Crystals of four elements and their basal-plane Drude plasma energy, phonon-limited resistivity at 300 K, elastic constant C11 and product of resistivity and mean free path

The table contains 6 crystals of four elements. For each crystal it shows the basal-plane Drude plasma energy, phonon-limited resistivity at 300 K, elastic constant C11 and product of resistivity and mean free path, calculated with PBEsol in the unnamed code.

\begin{tabular}{lrrrr}
\hline
crystal & basal-plane Drude plasma energy (eV) & resistivity from phonons at 300 K (μΩ cm) & C11 (GPa) & resistivity × mean free path (×10⁻¹⁶ Ω m²) \\
\hline
TaAlCoIr (P4mm) & 5.32 & 16 & 401.5 & 9.04 \\
InAuPdSb (P3m1) & 6.33 & 15 & 133.1 & 13.27 \\
ZrVWC2 (R3m) & 4.18 & 21 & 440.5 & 15.02 \\
TiTaCN (P3m1) & 3.39 & 23 & 588.7 & 15.12 \\
ZrHfCO (P3m1) & 2.72 & 43 & 440.3 & 21.50 \\
TaWSi2Ge2 (P4/mmm) & 4.43 & 17 & 324.3 & 21.63 \\
\hline
\end{tabular}

The highest elastic constant C11 in the table belongs to TiTaCN (588.7 GPa), and the lowest to InAuPdSb (133.1 GPa). The elastic constant C11 and the phonon-limited resistivity at 300 K tend to rise together: a higher elastic constant C11 usually goes with a higher phonon-limited resistivity at 300 K. TaAlCoIr and TaWSi2Ge2 do not follow this tendency. TaAlCoIr has the higher elastic constant C11 (401.5 GPa against 324.3 GPa), but its phonon-limited resistivity at 300 K is lower (16 μΩ cm against 17 μΩ cm).